## Crystals that contain phosphorus: volume per atom, density and formation energy

Calculations with PBEsol in GPAW 26.7.0 give the volume per atom, density and formation energy for the 11 crystals that contain phosphorus in the table below. Unlike the other columns, the mean atomic mass needs no calculation of this kind, since the formula alone fixes it.

<table>
<tr><th>crystal</th><th>structure</th><th>volume per atom (Å³)</th><th>density (g/cm³)</th><th>formation energy (eV/atom)</th><th>mean atomic mass (u)</th></tr>
<tr><td>In4BiP3</td><td>P-43m</td><td>28.011</td><td>5.640</td><td>-0.09</td><td>95.1</td></tr>
<tr><td>Ba2Hf2P3Br3</td><td>P-6m2</td><td>26.354</td><td>6.076</td><td>-1.26</td><td>96.4</td></tr>
<tr><td>AgBiPI</td><td>R3m</td><td>25.776</td><td>7.646</td><td>-0.09</td><td>118.7</td></tr>
<tr><td>Hg3P2</td><td>Pn-3m</td><td>24.350</td><td>9.053</td><td>0.39</td><td>132.7</td></tr>
<tr><td>Mn2PI</td><td>P3m1</td><td>22.796</td><td>4.876</td><td>0.22</td><td>66.9</td></tr>
<tr><td>Au2PbP2</td><td>Cmcm</td><td>20.802</td><td>10.586</td><td>-0.15</td><td>132.6</td></tr>
<tr><td>Cd2P3</td><td>C2/m</td><td>20.625</td><td>5.117</td><td>0.12</td><td>63.5</td></tr>
<tr><td>Hf3P2S3</td><td>P-62m</td><td>18.809</td><td>7.654</td><td>-1.20</td><td>86.7</td></tr>
<tr><td>BeCdSi2P4</td><td>I-4</td><td>18.686</td><td>3.349</td><td>-0.26</td><td>37.7</td></tr>
<tr><td>TaNb3P4</td><td>Pmmm</td><td>15.836</td><td>7.649</td><td>-0.65</td><td>72.9</td></tr>
<tr><td>Ag3PO4</td><td>P-43n</td><td>13.402</td><td>6.483</td><td>-1.02</td><td>52.3</td></tr>
</table>

In most of the table, the mean atomic mass grows with the volume per atom, so that a larger volume per atom tends to come with a higher mean atomic mass. One exception: In4BiP3 has a larger volume per atom than Hg3P2 (28.011 Å³ against 24.350 Å³), while its mean atomic mass is lower (95.1 u against 132.7 u). Of all the crystals in the table, In4BiP3 has the largest volume per atom, 28.011 Å³, and Ag3PO4 the smallest, 13.402 Å³.